### Calculated formation energy, band gap and density across crystals that contain lutetium

The table below lists the formation energy, band gap and density of 11 crystals that contain lutetium, all calculated with PBE in VASP. As is usual for PBE, volumes run slightly large and densities therefore slightly low.

| crystal | structure | formation energy (eV/atom) | band gap (eV) | density (g/cm³) |
|---|---|---|---|---|
| Lu2GaInSe6 | P-3m1 | −0.87 | 0.000 | 5.82 |
| LuNbO4 | Pmc2_1 | −3.02 | 2.881 | 7.53 |
| LaLuO3 | C2/m | −3.49 | 3.887 | 8.10 |
| LaLu2AlO6 | P3m1 | −3.16 | 2.935 | 7.87 |
| Lu3ZrP4 | Pm-3m | −1.52 | 0.000 | 7.58 |
| Lu2Ru2SiGe | Pmn2_1 | −0.78 | 0.000 | 10.21 |
| LuScB2O6 | R-3 | −3.05 | 4.379 | 5.12 |
| LaLuSn6 | P4/mmm | −0.46 | 0.000 | 7.94 |
| Lu2Ga2SbAsP2 | Pmm2 | −0.47 | 0.000 | 5.54 |
| Lu2ZrCoO6 | Fm-3m | −2.38 | 0.000 | 8.32 |
| LuScAl2O6 | P4/mmm | −3.00 | 1.806 | 6.26 |

For density, the extremes are Lu2Ru2SiGe (10.21 g/cm³), with the highest value, and LuScB2O6 (5.12 g/cm³), with the lowest value. In this table, density and band gap show no clear relation to each other.